PBEsol calculations with VASP 6.6.1 were performed for 8 crystals that contain hafnium, and the resulting density of states near the Fermi level and volume per atom are given in the table.

| crystal | DOS within 0.2 eV of the Fermi level (states/eV per atom) | volume per atom (Å³) |
|---|---|---|
| HfMnSi2 (Pmn2_1) | 0.394 | 13.96 |
| ZrHfCr2N4 (Pmm2) | 0.542 | 9.96 |
| ZrHfGeSe6 (P3m1) | 0.374 | 21.41 |
| HfSnS4 (Cmmm) | 0.075 | 22.49 |
| ScHfCo4 (F-43m) | 1.086 | 12.78 |
| ZrHfN2 (P4/nmm) | 0.299 | 11.57 |
| HfNb3N4 (P-6m2) | 0.189 | 10.63 |
| YHfCoNi (Pmc2_1) | 0.744 | 17.00 |

A clear connection between density of states near the Fermi level and volume per atom cannot be established from these data.